## Computed Debye temperature and Poisson's ratio for crystals of space group Pm that contain platinum

The table collects the calculated Debye temperature and Poisson's ratio of 9 crystals of space group Pm that contain platinum, obtained with PET-OMat-S as implemented in UPET. Unlike the other quantities, the mean atomic mass was not calculated but derived from the formula.

```
crystal,mean atomic mass (u),elastic Debye temperature (K),Poisson's ratio
ZrNiPt2Si4,81.6,260,0.39
Pd3Pt2IrGe3,124.4,242,0.38
Pd3Pt3Si2Ge,114.8,272,0.37
NbNi2PtSi4,64.7,352,0.36
NiPdPt2Ge4,105.7,271,0.34
Ni2PtRuSi2Ge2,76.9,344,0.34
Ni2Pt2SiGe3,94.2,299,0.34
NiPt3Si4,94.5,333,0.33
Mn3Fe2Ni4Pt3,91.4,421,0.18
```

Values of the Debye temperature range from 242 K for Pd3Pt2IrGe3 to 421 K for Mn3Fe2Ni4Pt3. An inverse relation between Debye temperature and Poisson's ratio is seen: the crystals with a higher Debye temperature mostly show a lower Poisson's ratio. One deviation is seen for NbNi2PtSi4 compared with NiPdPt2Ge4: the Debye temperature is higher for NbNi2PtSi4 (352 K) than for NiPdPt2Ge4 (271 K), whereas the Poisson's ratio of NbNi2PtSi4 (0.36) is higher than that of NiPdPt2Ge4 (0.34). Averaged over the 3 crystals that contain palladium, the Debye temperature is 262 K. For the other crystals, the average is 335 K.

These calculations leave open whether every crystal listed can actually be prepared. Some of them exist only on paper.